This table contains 6 point defects in crystals that contain tantalum together with their maximum shift of a host atom, defect formation energy and gap between filled and empty levels, each calculated with r2SCAN as implemented in VASP 6.6.1.

| crystal | crystal structure | defect | max. shift of a host atom (Å) | defect formation energy (eV) | gap between filled and empty levels (eV) |
|---|---|---|---|---|---|
| Ta2O5 | Cmmm | P interstitial, cell of 29 atoms | 0.9 | 3.226 | 0.0 |
| K2TaNbO6 | Amm2 | O interstitial, cell of 31 atoms | 0.7 | 1.783 | 2.4 |
| Li2TaNbO6 | R3 | Nb vacancy, cell of 39 atoms | 0.7 | 18.417 | 0.0 |
| LuScTa2O8 | C2 | Lu interstitial, cell of 25 atoms | 0.4 | 3.541 | 0.0 |
| Y2TaNbO8 | C2 | H interstitial, cell of 25 atoms | 0.3 | 1.692 | 0.6 |
| NaLiTa2O6 | R3 | He interstitial, cell of 41 atoms | 0.1 | 1.057 | 5.0 |

A higher defect formation energy is mostly accompanied by a smaller gap between filled and empty levels in this table. An exception is the O interstitial in K2TaNbO6: its defect formation energy is higher than that of the H interstitial in Y2TaNbO8 (1.783 eV against 1.692 eV), yet its gap between filled and empty levels is larger (2.4 eV against 0.6 eV).